## Distance to the site's neighbours and substitution energy for a set of niobium-doped crystals

Calculated with MACE-MPA-0 in MACE 0.3.16, the distance to the site's neighbours and substitution energy of 8 niobium-doped crystals are summarized in the following table.

| crystal | crystal structure | defect | mean distance to neighbours (Å) | substitution energy (eV) |
|---|---|---|---|---|
| IrS2 | Pa-3 | Nb-doped, cell of 24 atoms | 2.44 | -0.7 |
| HfTiSi2 | P2_1/m | Nb-doped, cell of 32 atoms | 2.69 | 0.3 |
| WMoSi4 | P2 | Nb-doped, cell of 36 atoms | 2.64 | -0.8 |
| LaYTa2O8 | C2 | Nb-doped, cell of 24 atoms | 1.92 | 0.9 |
| Hf2S | P6_3/mmc | Nb-doped, cell of 24 atoms | 2.62 | 0.8 |
| ZrN | rock salt | Nb-doped, cell of 32 atoms | 2.32 | 1.5 |
| KTaO3 | cubic perovskite | Nb-doped, cell of 40 atoms | 2.03 | 1.1 |
| Zr3HfO8 | I-42m | Nb-doped, cell of 48 atoms | 1.94 | 2.1 |

There is a clear tendency for the substitution energy to be lower in crystals whose distance to the site's neighbours is larger. For Nb-doped ZrN and Nb-doped LaYTa2O8, the trend does not hold: the distance to the site's neighbours is 2.32 Å for Nb-doped ZrN and 1.92 Å for Nb-doped LaYTa2O8, whereas the substitution energy is 1.5 eV and 0.9 eV, respectively, so the substitution energy of Nb-doped ZrN is higher. Although their distances to the site's neighbours are almost equal, 1.92 Å for Nb-doped LaYTa2O8 and 1.94 Å for Nb-doped Zr3HfO8, the substitution energies differ markedly: 0.9 eV against 2.1 eV. For the neutral defects studied, energies are given relative to the pure elements, with which atoms are exchanged.